### Computed density, band gap and volume per atom of crystals of space group Pmn2_1 that contain selenium

We computed density, band gap and volume per atom with PBEsol in the unnamed plane-wave code for 9 crystals of space group Pmn2_1 that contain selenium, and the table gives the results.

| crystal | density (g/cm³) | band gap (eV) | volume per atom (Å³) |
|---|---|---|---|
| ZnHgSe2 | 6.94 | 0.00 | 25.35 |
| ZnCdSe2 | 5.56 | 0.75 | 25.07 |
| OsTeSe | 10.73 | 0.54 | 20.47 |
| FeAg2GeSe4 | 5.76 | 0.00 | 23.79 |
| NiAg2GeSe4 | 6.01 | 0.00 | 22.88 |
| CoAg2GeSe4 | 5.91 | 0.00 | 23.28 |
| Co2W2SeC | 13.49 | 0.00 | 11.83 |
| In2SeS | 5.79 | 0.60 | 24.44 |
| MnCoSeC | 7.09 | 0.00 | 12.00 |

The volume per atom and the density tend to move in opposite directions: where the volume per atom is larger, the density is mostly lower. Look at ZnHgSe2 and FeAg2GeSe4 to see that the rule is not strict: ZnHgSe2 has a larger volume per atom (25.35 Å³ against 23.79 Å³), but a higher density (6.94 g/cm³ against 5.76 g/cm³).

ZnHgSe2 is denser than FeAg2GeSe4 even though it has the larger volume per atom. The reason is that its atoms are heavier on average, 106 u against 83 u. The volume per atom hardly separates Co2W2SeC (11.83 Å³) from MnCoSeC (12.00 Å³), while the density does: 13.49 g/cm³ for Co2W2SeC, 7.09 g/cm³ for MnCoSeC.